# Calculated formation energy, minimum optical phonon frequency and maximum zone-centre phonon frequency without LO shift of crystals that contain cobalt

The formation energy, minimum optical phonon frequency and maximum zone-centre phonon frequency without LO shift in this table rest on calculations with PET-OMat-S in UPET and cover 7 crystals that contain cobalt.

| crystal | formation energy (eV/atom) | min. optical phonon at Γ (cm⁻¹) | max. phonon at Γ, no LO shift (cm⁻¹) |
|---|---|---|---|
| Co4Rh (R-3m) | 0.06 | 81.6 | 260.0 |
| MnFe2Co (P4/mmm) | 0.04 | 198.1 | 266.5 |
| Fe3CoNi7Pd (Pmm2) | −0.07 | 107.2 | 274.5 |
| CoIr3Si2Ge2 (P4mm) | −0.24 | −91.6 | 316.4 |
| CoPdAs (Pnma) | −0.31 | 86.7 | 288.7 |
| Al5Co3 (Pm) | −0.32 | 80.0 | 481.1 |
| CoPt2RuSi8 (P2/m) | −0.43 | 67.2 | 383.2 |

- The formation energy ranges from −0.43 eV/atom for CoPt2RuSi8 to 0.06 eV/atom for Co4Rh.
- Crystals with a higher formation energy tend to have a lower maximum zone-centre phonon frequency without LO shift, though not in every case.
- Against the trend, the maximum zone-centre phonon frequency without LO shift of CoIr3Si2Ge2 is higher than that of CoPdAs, 316.4 cm⁻¹ against 288.7 cm⁻¹, although its formation energy is higher, −0.24 eV/atom against −0.31 eV/atom.

Negative entries in this table stand for imaginary phonon frequencies. Where one appears, the structure is not stable in the form given. Such calculations do not reveal whether each of these crystals can be made. A few of them exist only on paper.